# Table of density, mean nearest-neighbour distance and formation energy for crystals of two elements

Listed here are 8 crystals of two elements together with their density, mean nearest-neighbour distance and formation energy, which were obtained from SevenNet-0 calculations in SevenNet 0.13.0. The column of mean atomic masses is derived from the formulas rather than computed.

```
crystal    structure  density (g/cm³)  mean nearest-neighbour distance (Å)  formation energy (eV/atom)  mean atomic mass (u)
W2Mo       CdI2 type           15.904                                2.738                     -0.0307                154.54
YPt             Pnma           10.511                                2.905                     -1.2688                141.99
ErAs     zinc blende            6.154                                2.769                     -1.0538                121.09
HfNi3       P6_3/mmc           11.448                                2.532                     -0.5175                 88.64
AlGa       CsCl type            4.562                                2.838                      0.0651                 48.35
Ti2S       CdI2 type            4.348                                2.342                     -1.0245                 42.60
Al9Rh2        P2_1/c            4.161                                2.530                     -0.5294                 40.79
BeO         P4_2/mnm            2.859                                1.630                     -2.7636                 12.51
```

There is a general tendency for the mean atomic mass to be higher where the mean nearest-neighbour distance is larger. One deviation concerns AlGa and W2Mo, where the mean nearest-neighbour distance is larger for AlGa (2.838 Å, compared with 2.738 Å for W2Mo) but the mean atomic mass of AlGa (48.35 u) is lower than that of W2Mo (154.54 u).